Calculated density of states near the Fermi level and maximum atomic spin moment of films that contain platinum

We calculated the density of states near the Fermi level and maximum atomic spin moment of 11 films that contain platinum with PBE, using CP2K 2026.2, and list them in the following table. Crystal structures were taken from earlier PBEsol relaxations.

| crystal | crystal structure | film | DOS within 0.2 eV of the Fermi level (states/eV per atom) | max. spin moment of an atom (μB) |
|---|---|---|---|---|
| Fe2PdPt(100) | I4/mmm | 5.7 Å | 0.872 | 3.32 |
| Fe6AuPt(111) | – | 8 Å, Au at the surface | 1.086 | 2.89 |
| Fe3Pt(111) | Cu3Au type | 10.6 Å | 1.142 | 2.97 |
| FePt(110) | P4/mmm | 9.5 Å | 0.828 | 3.29 |
| Ni2Pt(001) | – | 10 Å, Pt at the surface | 2.425 | 0.00 |
| Mn2PtIr(001) | C2/m | 4.3 Å | 1.059 | 3.87 |
| MnPtSb(110) | half-Heusler | 4.3 Å | 0.699 | 4.43 |
| Fe3Ni2Pt3(111) | – | 8 Å, Pt at the surface | 0.774 | 2.77 |
| Fe2NiPt(110) | Pmmm | 6.4 Å | 0.810 | 3.04 |
| CrPtSb2(10-10) | P-3m1 | 3.6 Å | 0.573 | 4.20 |
| CoPt2Mo(110) | – | 8 Å, Mo at the surface | 1.204 | 0.01 |

In most cases, the higher the density of states near the Fermi level, the smaller the maximum atomic spin moment. Exceptions exist. One is Mn2PtIr(001), whose density of states near the Fermi level of 1.059 states/eV per atom is higher than the 0.774 states/eV per atom of Fe3Ni2Pt3(111), while its maximum atomic spin moment of 3.87 μB is larger than the 2.77 μB of Fe3Ni2Pt3(111). The comparison of Fe2PdPt(100) with Fe2NiPt(110) also runs against the tendency. Fe2PdPt(100) has a higher density of states near the Fermi level, 0.872 states/eV per atom compared with 0.810 states/eV per atom, while its maximum atomic spin moment, 3.32 μB, is larger than that of Fe2NiPt(110), 3.04 μB. MnPtSb(110) has the largest maximum atomic spin moment (4.43 μB) and Ni2Pt(001) the smallest maximum atomic spin moment (0.00 μB).